Band gap, effective electron mass and mean nearest-neighbour distance in crystals of space group C2/m, computed values

Using VASP with HSE06+D3, band gap, effective electron mass and mean nearest-neighbour distance were calculated for 7 crystals of space group C2/m. The table gives the results. Unlike the other columns, the mean atomic mass needs no calculation, only the formula.

| crystal | band gap (eV) | mean atomic mass (u) | electron mass (mₑ) | mean nearest-neighbour distance (Å) |
|---|---|---|---|---|
| InSbS | 1.53 | 90 | 0.207 | 2.6196 |
| AlSbI6 | 2.90 | 114 | 1.217 | 2.6076 |
| As2Se3 | 1.04 | 77 | 0.162 | 2.4556 |
| Al2Se5 | 2.17 | 64 | 0.284 | 2.4041 |
| AlSbBr6 | 3.71 | 79 | 2.301 | 2.3713 |
| AsCl5 | 2.30 | 42 | 0.593 | 2.1932 |
| H4C9N2O | 2.87 | 10 | 1.378 | 1.1994 |

Between As2Se3 (1.04 eV) and AlSbBr6 (3.71 eV) lies the whole spread of band gap in this table. A larger band gap tends to come with a larger effective electron mass in this set.

Not every pair fits. AlSbI6 has 2.90 eV for the band gap and H4C9N2O has 2.87 eV, but the effective electron mass of AlSbI6 (1.217 mₑ) is smaller than that of H4C9N2O (1.378 mₑ). Splitting the table, the 3 crystals that contain aluminium give a mean band gap of 2.93 eV, and the remaining ones 1.94 eV.